The table lists Debye temperature and elastic constant C12 for 9 crystals of space group P-4m2, calculated with LDA in VASP.

| crystal | elastic Debye temperature (K) | C12 (GPa) |
|---|---|---|
| CsKCdSe2 | 150 | 21.5 |
| ZnHg3Te4 | 156 | 29.1 |
| CsKMgSe2 | 171 | 23.1 |
| ZnCdTe2 | 192 | 27.4 |
| In2SbAs | 212 | 28.7 |
| InAlSb2 | 235 | 24.1 |
| MgZn2CdO4 | 351 | 86.9 |
| GaInN2 | 477 | 66.8 |
| Al2PN | 632 | 83.1 |

Across the table, elastic constants C12 and Debye temperatures mostly rise together. Compare ZnHg3Te4 with InAlSb2: the elastic constant C12 of ZnHg3Te4 is higher at 29.1 GPa (against 24.1 GPa), but its Debye temperature of 156 K is lower than the 235 K of InAlSb2. The highest elastic constant C12 belongs to MgZn2CdO4 (86.9 GPa), the lowest to CsKCdSe2 (21.5 GPa).